Below are 11 point defects in crystals that contain indium with their maximum gap near the Fermi level and maximum atomic spin moment, all calculated with r2SCAN using VASP 6.6.1. A separate method, PBEsol, was used to relax the structures first.

```json
[
  {"crystal": "ScGaIn2O6", "crystal structure": "R3", "defect": "In vacancy (site 2 of 2), cell of 39 atoms", "max. gap near the Fermi level (eV)": 2.8, "max. spin moment of an atom (μB)": 0.486},
  {"crystal": "TaInO4", "crystal structure": "P2/c", "defect": "In-on-Ta antisite, cell of 24 atoms", "max. gap near the Fermi level (eV)": 4.0, "max. spin moment of an atom (μB)": 0.462},
  {"crystal": "ScAlIn2O6", "crystal structure": "R3", "defect": "Pb-doped, cell of 40 atoms", "max. gap near the Fermi level (eV)": 1.6, "max. spin moment of an atom (μB)": 0.241},
  {"crystal": "In2PO5", "crystal structure": "P-1", "defect": "As-doped, cell of 32 atoms", "max. gap near the Fermi level (eV)": 1.0, "max. spin moment of an atom (μB)": 0.339},
  {"crystal": "AlGaIn2Sb4", "crystal structure": "P-4m2", "defect": "Ti-doped, cell of 32 atoms", "max. gap near the Fermi level (eV)": 0.4, "max. spin moment of an atom (μB)": 0.880},
  {"crystal": "Ga3In2N5", "crystal structure": "R3m", "defect": "N vacancy (site 1 of 5), cell of 29 atoms", "max. gap near the Fermi level (eV)": 0.7, "max. spin moment of an atom (μB)": 0.161},
  {"crystal": "GaInP2", "crystal structure": "P3m1", "defect": "Ga vacancy, cell of 35 atoms", "max. gap near the Fermi level (eV)": 1.0, "max. spin moment of an atom (μB)": 0.121},
  {"crystal": "Al2GaInO6", "crystal structure": "R3", "defect": "Cd-doped, cell of 40 atoms", "max. gap near the Fermi level (eV)": 3.3, "max. spin moment of an atom (μB)": 0.116},
  {"crystal": "Zn3AlInO6", "crystal structure": "R3m", "defect": "Zn vacancy (site 2 of 3), cell of 32 atoms", "max. gap near the Fermi level (eV)": 2.1, "max. spin moment of an atom (μB)": 0.399},
  {"crystal": "Al2In3AsP4", "crystal structure": "Cm", "defect": "Pb-doped, cell of 30 atoms", "max. gap near the Fermi level (eV)": 0.8, "max. spin moment of an atom (μB)": 0.097},
  {"crystal": "Al2In2PN3", "crystal structure": "Pm", "defect": "In vacancy (next to 2 N and 2 P), −2.4% biaxial strain in the (001) plane, cell of 31 atoms", "max. gap near the Fermi level (eV)": 0.5, "max. spin moment of an atom (μB)": 0.464}
]
```

At 0.880 μB, the maximum atomic spin moment of Ti-doped AlGaIn2Sb4 is the largest. At 0.097 μB, that of Pb-doped Al2In3AsP4 is the smallest. The maximum atomic spin moment gives no clear guide to the maximum gap near the Fermi level here. The In-on-Ta antisite in TaInO4 and the In vacancy in Al2In2PN3 nearly match in maximum atomic spin moment (0.462 μB, 0.464 μB). In maximum gap near the Fermi level they clearly do not (4.0 eV, 0.5 eV).